## Results for crystals of space group Cmmm: net spin moments per atom

Collected below are the net spin moments per atom of 9 crystals of space group Cmmm, obtained from HSE06 calculations carried out with VASP 6.6.1. For the structures themselves, a prior relaxation with PBE was used. Only the mean atomic mass is independent of the calculations. It is obtained from the formula of each crystal.

```
crystal,net moment per atom (μB),mean atomic mass (u)
HfTiTa2O8,0.167,59.7
HfV2MoO8,0.333,42.0
MnSnO4,0.500,39.6
MnSiO4,0.500,24.5
TaNb2VO8,0.320,45.5
Cr3MoO8,0.667,31.7
MnPbO4,0.500,54.4
MgMnF4,0.833,25.9
MnGeO4,0.500,31.9
```

Crystals with a larger net spin moment per atom tend to have a lower mean atomic mass. The tendency is not without exceptions. Thus Cr3MoO8 has a larger net spin moment per atom than MnSiO4 (0.667 μB against 0.500 μB), yet its mean atomic mass is higher: 31.7 u compared with 24.5 u. The net spin moment per atom ranges from 0.167 μB for HfTiTa2O8 to 0.833 μB for MgMnF4. The 5 crystals that contain manganese have a mean net spin moment per atom of 0.567 μB, compared with 0.372 μB for the rest.